**Computed outward shift of the neighbours and density of states near the Fermi level for a set of niobium vacancies in crystals that contain nitrogen**

This section collects the outward shift of the neighbours and density of states near the Fermi level of 9 niobium vacancies in crystals that contain nitrogen. Every value was obtained from r2SCAN calculations carried out in VASP.

| crystal | crystal structure | defect | mean outward shift of neighbours (Å) | DOS within 0.4 eV of the Fermi level (states/eV per atom) |
|---|---|---|---|---|
| Nb3MoCN2 | I4mm | Nb vacancy (5-fold site), cell of 34 atoms | 0.050 | 0.5 |
| TaNbN | P31m | Nb vacancy, cell of 26 atoms | 0.056 | 0.4 |
| Ti2NbCN2 | Amm2 | Nb vacancy (next to 2 C and 4 N), cell of 23 atoms | 0.043 | 0.3 |
| ZrTiNbN3 | Imm2 | Nb vacancy, cell of 29 atoms | 0.087 | 0.3 |
| TaNbCN | R3m | Nb vacancy, cell of 27 atoms | 0.055 | 0.3 |
| HfTaNb2N4 | P3m1 | Nb vacancy (site 2 of 2), cell of 31 atoms | 0.061 | 0.3 |
| NbN | NiAs type | Nb vacancy, cell of 35 atoms | 0.095 | 0.2 |
| ZrNbCN | P3m1 | Nb vacancy, cell of 35 atoms | 0.111 | 0.2 |
| Hf2NbCN2 | P3m1 | Nb vacancy, cell of 23 atoms | 0.080 | 0.2 |

The density of states near the Fermi level and the outward shift of the neighbours broadly move in opposite directions. Where the density of states near the Fermi level is higher, the outward shift of the neighbours is usually smaller. Comparing the Nb vacancy in TaNbN with the Nb vacancy in Ti2NbCN2 shows a departure from the tendency: the Nb vacancy in TaNbN has the higher density of states near the Fermi level (0.4 states/eV per atom versus 0.3 states/eV per atom) but the larger outward shift of the neighbours (0.056 Å versus 0.043 Å). Separating the table into the 3 crystals that contain tantalum and the rest gives mean values of the outward shift of the neighbours of 0.057 Å and 0.078 Å respectively.